**Calculated band gaps for crystals of space group P6_3mc that contain sulfur**

For this report, 11 crystals of space group P6_3mc that contain sulfur were studied. Their band gaps, as calculated with LDA in Quantum ESPRESSO, are shown in the table. For the relaxation of the crystal structures, PBE+D3(BJ) was used, a different method from the one behind these values. The column with the mean atomic mass follows from the formula alone and is not a calculated result.

| crystal | band gap (eV) | mean atomic mass (u) |
|---|---|---|
| ReSeS | 0.000 | 99.1 |
| WSeS | 0.746 | 98.3 |
| HfSeS | 0.000 | 96.5 |
| MoTeS | 0.283 | 85.2 |
| HfS2 | 0.828 | 80.9 |
| MoSeS | 0.618 | 69.0 |
| NbSeS | 0.000 | 68.0 |
| SnS2 | 0.856 | 60.9 |
| TiSeS | 0.000 | 53.0 |
| NbS2 | 0.000 | 52.3 |
| ZrS2 | 0.685 | 51.8 |

For this set of crystals, the band gap does not follow the mean atomic mass in any obvious way. Although the mean atomic mass of ReSeS (99.1 u) is almost equal to that of WSeS (98.3 u), the band gap differs clearly: 0.000 eV against 0.746 eV. In general, LDA gives band gaps smaller than those that are measured.